**Crystals of three elements: mean nearest-neighbour distances**

Calculated mean nearest-neighbour distances are given for 10 crystals of three elements. The calculations used LDA and were run in SIESTA. The column of mean atomic mass is included for reference and is determined by composition alone.

| crystal | structure | mean nearest-neighbour distance (Å) | mean atomic mass (u) |
|---|---|---|---|
| TiCrO3 | R3c | 1.938 | 30 |
| ScTiN2 | P4/mmm | 2.144 | 30 |
| Mg2HfO4 | Imma | 2.019 | 42 |
| Si3Sn3P8 | Pm | 2.323 | 49 |
| Zn6Ni5Au | Pmmm | 2.465 | 74 |
| Sr3SbN | Pm-3m | 2.750 | 80 |
| WPb3O6 | Fm-3m | 2.168 | 90 |
| Hf2BO | R-3m | 2.297 | 96 |
| TaNbTe8 | P422 | 2.863 | 129 |
| InAuSn2 | P-6m2 | 2.877 | 137 |

The largest mean nearest-neighbour distance in the table belongs to InAuSn2 (2.877 Å), the smallest to TiCrO3 (1.938 Å). There is a tendency for the mean nearest-neighbour distance to be larger in crystals whose mean atomic mass is higher, with some exceptions. The tendency does not hold for WPb3O6 compared with Si3Sn3P8. With a higher mean atomic mass (90 u, against 49 u for Si3Sn3P8), WPb3O6 has a smaller mean nearest-neighbour distance, 2.168 Å against 2.323 Å.